**Comparing maximum gap near the Fermi level and change in volume per atom in point defects in crystals that contain gallium**

Here we have 10 point defects in crystals that contain gallium, and for each one the table lists the maximum gap near the Fermi level and change in volume per atom, all calculated with r2SCAN in the unnamed plane-wave code.

\begin{tabular}{lrrrr}
\hline
crystal & crystal structure & defect & max. gap near the Fermi level (eV) & change in volume (\%) \\
\hline
InGaZnO4 & R3m & Ta-doped, cell of 28 atoms & 1.687 & 1.59 \\
GaIn2P3 & P3m1 & 4.17\% Si & 0.945 & 0.25 \\
Ga4SnSb2Te & I-42m & I-doped, cell of 32 atoms & 0.328 & 2.18 \\
AlGa7N8 & Cm & Si-doped, cell of 48 atoms & 1.053 & 3.20 \\
Ga4In2As3P3 & P1 & Zn-doped, cell of 36 atoms & 1.184 & -1.49 \\
Ga3As2P & P3m1 & 12.5\% Bi, +0.5\% biaxial strain in the (0001) plane & 0.658 & 1.36 \\
GaCdSbSe & R3m & S-doped, cell of 52 atoms & 0.498 & -0.56 \\
Ga4GeO8 & C2/m & Hg-doped, cell of 26 atoms & 1.131 & 5.63 \\
AlGa3P2N2 & Cm & O-doped, cell of 32 atoms & 0.608 & 0.92 \\
GaBiTeO6 & P312 & Al-doped, cell of 54 atoms & 2.884 & -0.52 \\
\hline
\end{tabular}

Nothing in the table has a change in volume per atom above that of Hg-doped Ga4GeO8, 5.63 %, or below that of Zn-doped Ga4In2As3P3, -1.49 %. Sorting these crystals by maximum gap near the Fermi level tells us nothing clear about their change in volume per atom.